# Computed mean nearest-neighbour distance and surface energy of films with (0001) faces

The mean nearest-neighbour distance and surface energy given here for 15 films with (0001) faces came from MACE-MPA-0 calculations run in MACE.

\begin{tabular}{lrrrr}
\hline
crystal & crystal structure & film & mean nearest-neighbour distance (Å) & surface energy (J/m²) \\
\hline
Sm(0001) & hcp & 8.9 Å & 3.54 & 0.8 \\
Mg3Sn(0001) & P6\_3/mmc & 5.2 Å & 3.15 & 0.5 \\
TaGe2(0001) & P6\_222 & 13.6 Å & 2.68 & 1.5 \\
MoSn2(0001) & P6\_222 & 4.9 Å & 2.83 & 0.9 \\
Sc2O3(0001) & R-3c & 7.2 Å & 2.04 & 1.2 \\
AlCo2Si2(0001) & P-3m1 & 18.5 Å & 2.29 & 1.7 \\
MnFe2Ni9(0001) & P-3m1 & 18.2 Å & 2.49 & 2.5 \\
Ti(0001) & P6/mmm & 13.2 Å & 2.70 & 2.4 \\
Sr3CrN3(0001) & P6\_3/m & 5.2 Å & 2.08 & 0.5 \\
Mn3Sn(0001) & P6\_3/mmc & 8.5 Å & 2.62 & 1.2 \\
Rh2O3(0001) & R-3c & 18.7 Å & 2.01 & 0.8 \\
Rh3Si2(0001) & P-3m1 & 10.1 Å & 2.40 & 1.9 \\
AlGaO3(0001) & R-3 & 17.9 Å & 1.88 & 1.0 \\
MgSnO3(0001) & R-3 & 19.0 Å & 2.04 & 1.0 \\
Co(0001) & hcp & 12.1 Å & 2.44 & 2.3 \\
\hline
\end{tabular}

The table showed no evident trend linking the mean nearest-neighbour distance to the surface energy. Of the crystals in the table, 4 contain tin. Their mean surface energy was 0.9 J/m², against 1.5 J/m² for the others.